Computed Drude plasma energy, shear modulus and Grüneisen parameter of crystals of two elements

Below you will find 17 crystals of two elements with their Drude plasma energy, shear modulus and Grüneisen parameter, all of them computed with PBEsol in VASP 6.6.1.

| crystal | structure | Drude plasma energy (eV) | shear modulus (GPa) | Grüneisen parameter at 300 K |
|---|---|---|---|---|
| GaNi | CsCl type | 7.31 | 48.5 | 2.647 |
| PtRu3 | Cu3Au type | 8.93 | 210.4 | 2.508 |
| Al3Ag | I4/mmm | 10.14 | 25.8 | 2.492 |
| PtRh | P4/mmm | 9.09 | 125.8 | 2.392 |
| HfIr3 | Cu3Au type | 6.07 | 171.0 | 2.238 |
| Ta2Co | I4/mcm | 3.74 | 84.3 | 1.864 |
| TaMo | CsCl type | 8.17 | 89.0 | 1.714 |
| MoSi2 | I4/mmm | 2.42 | 189.7 | 1.646 |
| SrAl2 | cubic Laves | 5.17 | 39.8 | 1.579 |
| TiMo2 | I4/mmm | 6.39 | 94.0 | 1.514 |
| ZrAl | P4/mmm | 5.38 | 58.8 | 1.478 |
| HfB2 | P6/mmm | 4.76 | 257.5 | 1.368 |
| LiAl | Fd-3m | 3.02 | 35.3 | 1.341 |
| Zr3Al | Cu3Au type | 3.79 | 57.8 | 1.338 |
| Sc3In | Cu3Au type | 3.18 | 35.9 | 1.292 |
| WSi | WC type | 3.83 | 117.8 | 1.197 |
| Sr2N | R-3m | 2.55 | 11.1 | 0.688 |

Al3Ag has the highest Drude plasma energy in the table, 10.14 eV, and MoSi2 the lowest, 2.42 eV. On the whole, the Drude plasma energy tends to be higher where the Grüneisen parameter is larger. Compare MoSi2 and WSi: the Grüneisen parameter is larger for MoSi2 (1.646, against 1.197), but the Drude plasma energy is lower (2.42 eV, against 3.83 eV).